Values of elastic constant C33 and transverse speed of sound for 7 crystals that contain sulfur. They were calculated in UPET 0.3.1 with PET-MAD-S 1.6.

```
crystal     structure  C33 (GPa)  transverse speed of sound (km/s)
Hg4TeSe2S        P3m1      76.83                              1.31
ZnCd2S3         I-4m2      85.15                              2.11
Cd5HgTe3S3       P3m1      75.91                              1.46
Be4CdSe2S3        R3m     178.61                              3.35
BaWS4          I4_1/a      46.50                              1.50
Ga2CuAsS2       I-4m2      99.78                              2.75
Zn4SeS3          P3m1     135.85                              2.71
```

The transverse speed of sound of Be4CdSe2S3 is 3.35 km/s, the highest here. The transverse speed of sound of Hg4TeSe2S is 1.31 km/s, the lowest here. The transverse speed of sound follows the elastic constant C33 in most cases. A higher elastic constant C33 tends to mean a higher transverse speed of sound. Hg4TeSe2S goes against this: its elastic constant C33 is higher than that of BaWS4 (76.83 GPa against 46.50 GPa), yet its transverse speed of sound is lower (1.31 km/s against 1.50 km/s).